For each of 15 crystals of four elements, formation energy, volume per atom and density of states near the Fermi level are given. These were obtained with PBE+D3(BJ), run in VASP 6.6.1.

```json
[
  {"crystal": "YIn2Bi2As", "structure": "P-6m2", "formation energy (eV/atom)": -0.2067, "volume per atom (Å³)": 36.7, "DOS within 0.2 eV of the Fermi level (states/eV per atom)": 0.1},
  {"crystal": "Cd2BiPTe6", "structure": "P31m", "formation energy (eV/atom)": -0.0348, "volume per atom (Å³)": 29.6, "DOS within 0.2 eV of the Fermi level (states/eV per atom)": 0.5},
  {"crystal": "In2TeSeS", "structure": "R3m", "formation energy (eV/atom)": -0.4108, "volume per atom (Å³)": 25.7, "DOS within 0.2 eV of the Fermi level (states/eV per atom)": 0.3},
  {"crystal": "HfTaTe2Se2", "structure": "Pm", "formation energy (eV/atom)": -0.7855, "volume per atom (Å³)": 24.6, "DOS within 0.2 eV of the Fermi level (states/eV per atom)": 0.5},
  {"crystal": "Ti2As3P2I3", "structure": "Cm", "formation energy (eV/atom)": -0.3477, "volume per atom (Å³)": 24.3, "DOS within 0.2 eV of the Fermi level (states/eV per atom)": 0.4},
  {"crystal": "InAuSbCl", "structure": "Pmn2_1", "formation energy (eV/atom)": -0.2149, "volume per atom (Å³)": 24.0, "DOS within 0.2 eV of the Fermi level (states/eV per atom)": 0.4},
  {"crystal": "TaSnSeS3", "structure": "Pm", "formation energy (eV/atom)": -0.7189, "volume per atom (Å³)": 22.3, "DOS within 0.2 eV of the Fermi level (states/eV per atom)": 0.4},
  {"crystal": "MgSnI2O2", "structure": "Pmm2", "formation energy (eV/atom)": -1.5228, "volume per atom (Å³)": 22.2, "DOS within 0.2 eV of the Fermi level (states/eV per atom)": 0.2},
  {"crystal": "NbGaSe2S2", "structure": "P2/m", "formation energy (eV/atom)": -0.6431, "volume per atom (Å³)": 21.0, "DOS within 0.2 eV of the Fermi level (states/eV per atom)": 0.3},
  {"crystal": "WSnSe2S2", "structure": "P-6m2", "formation energy (eV/atom)": -0.3520, "volume per atom (Å³)": 20.7, "DOS within 0.2 eV of the Fermi level (states/eV per atom)": 0.3},
  {"crystal": "InB3SbN3", "structure": "Pmm2", "formation energy (eV/atom)": -0.1172, "volume per atom (Å³)": 19.5, "DOS within 0.2 eV of the Fermi level (states/eV per atom)": 0.2},
  {"crystal": "GaPSe2S2", "structure": "P2/m", "formation energy (eV/atom)": -0.2048, "volume per atom (Å³)": 19.2, "DOS within 0.2 eV of the Fermi level (states/eV per atom)": 0.3},
  {"crystal": "AlAgSeO", "structure": "R3m", "formation energy (eV/atom)": -1.0620, "volume per atom (Å³)": 16.7, "DOS within 0.2 eV of the Fermi level (states/eV per atom)": 0.3},
  {"crystal": "In2W2PC", "structure": "Amm2", "formation energy (eV/atom)": 0.2331, "volume per atom (Å³)": 16.6, "DOS within 0.2 eV of the Fermi level (states/eV per atom)": 0.5},
  {"crystal": "WMoC2O2", "structure": "Cm", "formation energy (eV/atom)": -0.2209, "volume per atom (Å³)": 10.9, "DOS within 0.2 eV of the Fermi level (states/eV per atom)": 0.3}
]
```

At 36.7 Å³, the volume per atom of YIn2Bi2As is the largest in the table. The smallest is that of WMoC2O2, at 10.9 Å³. The volume per atom and the density of states near the Fermi level appear unrelated here. A mean volume per atom of 16.1 Å³ is found for the 3 crystals that contain tungsten, against 23.8 Å³ for the rest. The volume per atom of TaSnSeS3 (22.3 Å³) is close to that of MgSnI2O2 (22.2 Å³). Their density of states near the Fermi level, however, is 0.4 states/eV per atom and 0.2 states/eV per atom respectively.

Whether each of these crystals can be made is not shown by such calculations, and some are known only on paper.